**Densities of states near the Fermi level for a set of crystals that contain hafnium**

Below are 7 crystals that contain hafnium with their densities of states near the Fermi level. The values come from PBE+rVV10L calculations run in VASP 6.6.1. Before these calculations, the structures had been relaxed with PBE. No calculation lies behind the mean atomic mass. It follows directly from the formula.

```
crystal,structure,mean atomic mass (u),DOS within 0.2 eV of the Fermi level (states/eV per atom)
Hf3Sb,P6_3/mmc,164.3,1.203
ZrHfTiN3,Imm2,59.9,0.398
HfN,rock salt,96.2,0.313
HfTiFe2H2,Amm2,56.7,0.760
HfTiN,Pmn2_1,80.1,0.467
HfNbGe4,F222,93.7,0.319
HfTiMoN3,Imm2,60.7,0.401
```

Hf3Sb has the highest density of states near the Fermi level in the table, 1.203 states/eV per atom. The lowest density of states near the Fermi level belongs to HfN, at 0.313 states/eV per atom. No clear trend links the densities of states near the Fermi level to the mean atomic masses in these data. The 4 crystals that contain nitrogen have a mean density of states near the Fermi level of 0.395 states/eV per atom. For the others, the mean is 0.761 states/eV per atom.

Such calculations leave open whether every one of these crystals can be made. Some of them exist only on paper.